Below are distance to the site's neighbours and change in volume per atom of 13 point defects in crystals that contain sodium, calculated with PBEsol using the unnamed code.

| crystal | crystal structure | defect | mean distance to neighbours (Å) | change in volume (%) |
|---|---|---|---|---|
| NaNiO2 | C2/m | 25% N | 1.91 | -1.773 |
| Na3SbSe4 | I-43m | S-doped, cell of 32 atoms | 2.36 | -0.598 |
| K2Na3Br5 | I4/mmm | Rb-doped, cell of 50 atoms | 3.25 | 0.784 |
| KNaMg2F6 | P4/mmm | Rb-doped, cell of 40 atoms | 2.85 | 0.671 |
| Na4HgP2 | R-3m | C-doped, cell of 28 atoms | 2.06 | -3.201 |
| NaLiAg2Cl4 | Pmm2 | Ca-doped, cell of 32 atoms | 2.73 | 3.750 |
| PaNa3F8 | I4/mmm | 12.5% O | 2.45 | 2.156 |
| NaLiNb2O6 | R3 | Cl-doped, cell of 40 atoms | 2.37 | 3.623 |
| Na2LiCuSe2 | P-6m2 | 5.56% Cl | 2.36 | 1.649 |
| Na2Al3AgO6 | C2/m | Sn-doped, cell of 48 atoms | 2.08 | 3.797 |
| Na2Cu4S3 | C2/m | 16.7% As | 2.32 | 2.350 |
| KNaLi6Pb2O8 | P1 | Cd-doped, cell of 36 atoms | 2.16 | 3.786 |
| Na2HfZnO4 | C2/m | 25% La | 2.35 | 4.096 |

In this set, the distance to the site's neighbours shows no clear trend with the change in volume per atom.